Crystals of space group C2 that contain phosphorus, with transverse speed of sound and density

The table lists transverse speed of sound and density for 8 crystals of space group C2 that contain phosphorus. All values were calculated with PBEsol in VASP 6.6.1.

```
crystal     transverse speed of sound (km/s)  density (g/cm³)
Cd2As3P                                 1.99             5.57
AlAgAs2P2                               2.43             4.71
Ta4As3P                                 3.01            12.20
Al6Sb2As3P                              3.08             3.74
Zn2Si2As3P                              3.25             4.44
Ta3NbP4                                 3.51            10.18
Nb6As5P                                 3.57             7.90
Zn2Si2AsP3                              3.71             3.81
```

Of all entries, Ta4As3P has the highest density (12.20 g/cm³) and Al6Sb2As3P the lowest (3.74 g/cm³). No consistent trend links the transverse speed of sound to the density across these crystals. It is not shown by calculations of this kind that all these crystals can be made. Some have only been described on paper.